**Crystals that contain silicon compared by minimum direct gap and refractive index**

The table lists the minimum direct gap and refractive index of 12 crystals that contain silicon, calculated with r2SCAN in the unnamed code. All crystal structures used here come from an earlier relaxation with PBEsol. Unlike the other columns, the mean atomic mass follows directly from the formula.

| crystal | structure | minimum direct gap (eV) | long-wavelength refractive index | mean atomic mass (u) |
|---|---|---|---|---|
| Ti2Si3C5 | P3m1 | 1.454 | 3.214 | 24 |
| Si2SnC3 | Imm2 | 1.485 | 2.735 | 35 |
| Zr3Si3N8 | P-6 | 2.547 | 2.348 | 34 |
| ZrSi2N4 | R3m | 2.625 | 2.661 | 29 |
| Hf3Si3N8 | P-6 | 2.812 | 2.264 | 52 |
| Si3Ge3N8 | P-6 | 3.738 | 2.096 | 30 |
| Si3Ge3N8 | Pm | 3.885 | 2.092 | 30 |
| SiC | wurtzite | 4.479 | 2.566 | 20 |
| Si3N4 | I-43d | 4.889 | 2.094 | 20 |
| SiC | zinc blende | 5.057 | 2.553 | 20 |
| Si3N4 | P31c | 5.368 | 2.007 | 20 |
| YScSi2O7 | C2 | 5.556 | 1.796 | 27 |

The highest refractive index in the table belongs to Ti2Si3C5 (3.214), the lowest to YScSi2O7 (1.796). Across the table, minimum direct gap and refractive index mostly move in opposite directions, a larger minimum direct gap usually meaning a lower refractive index. Despite a minimum direct gap of 4.479 eV, larger than the 2.812 eV of Hf3Si3N8, SiC (wurtzite) has a refractive index of 2.566, which is higher than the 2.264 of Hf3Si3N8. Mean refractive index: 2.767 for the 4 crystals that contain carbon, 2.170 for the others.